Here I collect 9 crystals that contain manganese together with their Young's modulus and mean nearest-neighbour distance. All values come from my own PET-OMat-S calculations in UPET 0.3.1.

```
crystal	structure	Young's modulus (GPa)	mean nearest-neighbour distance (Å)
MnFeCoNi5	Pmm2	229.69	2.478
Ta2NbMnO8	Imm2	199.84	2.004
Mn4FeRh7Si4	P-43m	166.50	2.542
MnFe2Co	Cmmm	204.13	2.444
HfMn3Fe3Si6	P2	272.41	2.421
ScMnS2	P4/mmm	111.22	2.586
MnCo8Ni	P3m1	235.65	2.459
Nb2MnFe	P4/mmm	183.23	2.658
MnFe3Co2Ni6	Pm	190.99	2.473
```

The Young's modulus ranges from 111.22 GPa for ScMnS2 up to 272.41 GPa for HfMn3Fe3Si6. Where the mean nearest-neighbour distance is larger, the Young's modulus is mostly lower. I would point to MnCo8Ni and Ta2NbMnO8 as a case that goes against this. Although MnCo8Ni has the larger mean nearest-neighbour distance (2.459 Å, compared with 2.004 Å), its Young's modulus (235.65 GPa) is higher than that of Ta2NbMnO8 (199.84 GPa). MnFe2Co and HfMn3Fe3Si6 have nearly the same mean nearest-neighbour distance (2.444 Å and 2.421 Å), but their Young's modulus differs clearly: 204.13 GPa against 272.41 GPa.